## Crystals of space group Immm: refractive index, effective electron mass, transverse speed of sound and heat capacity at 300 K

This table collects calculated refractive index, effective electron mass, transverse speed of sound and heat capacity at 300 K for 7 crystals of space group Immm, obtained with PBEsol in VASP 6.6.1.

```
crystal   long-wavelength refractive index  electron mass (mₑ)  transverse speed of sound (km/s)  isobaric heat capacity at 300 K (J/(K·mol of atoms))
Mg3ZnF8                              1.458               0.538                             3.591                                                  20.8
RbO                                  1.665               0.659                             1.688                                                  23.3
Hf3SnO8                              2.151               0.495                             3.390                                                  19.2
Rb6Te2Se                             1.869               0.297                             1.348                                                  25.5
Hf3SiO8                              2.149               0.790                             3.555                                                  18.4
Rb6TeSe2                             1.860               0.301                             1.398                                                  25.5
Si3GeO8                              1.913               0.418                             6.233                                                  15.0
```

On average, the heat capacity at 300 K is 24.8 J/(K·mol of atoms) for the 3 crystals that contain rubidium and 18.4 J/(K·mol of atoms) for the rest. Crystals with a higher heat capacity at 300 K mostly have a lower transverse speed of sound. The tendency does not hold for Mg3ZnF8 and Hf3SnO8. Although the heat capacity at 300 K of Mg3ZnF8 is higher (20.8 J/(K·mol of atoms) against 19.2 J/(K·mol of atoms)), its transverse speed of sound is higher (3.591 km/s against 3.390 km/s).